### Calculated values of band gap, effective hole mass and effective electron mass for crystals that contain germanium

The table below lists the band gap, effective hole mass and effective electron mass of 18 crystals that contain germanium. All values were calculated with LAK in VASP. The structures used here come from an earlier relaxation with PBEsol.

| crystal | structure | band gap (eV) | hole mass (mₑ) | electron mass (mₑ) |
|---|---|---|---|---|
| Au2GeO2 | C2/c | 1.2 | 0.46 | 0.72 |
| HfSiGeN4 | P2_1/m | 2.9 | 1.66 | 0.65 |
| ZrHfGe2O8 | P-4m2 | 3.9 | 4.45 | 0.53 |
| Si3Ge2PbC6 | P31m | 2.3 | 0.49 | 0.45 |
| Si3GePb2C6 | P31m | 1.8 | 0.43 | 0.45 |
| ZrGe2SnO6 | Amm2 | 2.0 | 1.15 | 0.43 |
| ZrTiGe2O6 | P4mm | 2.0 | 0.67 | 0.42 |
| HfGeO4 | Cmmm | 2.5 | 1.72 | 0.38 |
| MgGePN | P3m1 | 2.0 | 0.40 | 0.34 |
| Ge2SiN4 | Pm | 3.8 | 1.55 | 0.33 |
| SiGe | R-3m | 1.0 | 0.15 | 0.28 |
| Si3Ge2 | C2/m | 1.0 | 0.19 | 0.27 |
| SiGeSn2O8 | Cmmm | 2.5 | 1.44 | 0.26 |
| Cd2GePbO6 | R3 | 0.7 | 2.50 | 0.17 |
| Tl2Ge2I3Br3 | Cm | 0.5 | 0.05 | 0.10 |
| Si5Ge5PbC | Cm | 0.3 | 0.12 | 0.10 |
| K2Ge2I3Br3 | Cm | 0.6 | 0.06 | 0.10 |
| Cs2GeSnI6 | R3m | 0.3 | 0.03 | 0.07 |

Of all crystals in the table, ZrHfGe2O8 has the largest effective hole mass, at 4.45 mₑ. The smallest effective hole mass belongs to Cs2GeSnI6, at 0.03 mₑ. The effective hole mass broadly follows the band gap. Compare Si3Ge2PbC6 with Cd2GePbO6. The band gap is 2.3 eV for Si3Ge2PbC6 and 0.7 eV for Cd2GePbO6. The effective hole mass, however, is 0.49 mₑ for Si3Ge2PbC6 and 2.50 mₑ for Cd2GePbO6, so it is smaller for Si3Ge2PbC6. For the 3 crystals that contain hafnium, the mean effective hole mass is 2.61 mₑ. It is 0.65 mₑ for all other crystals.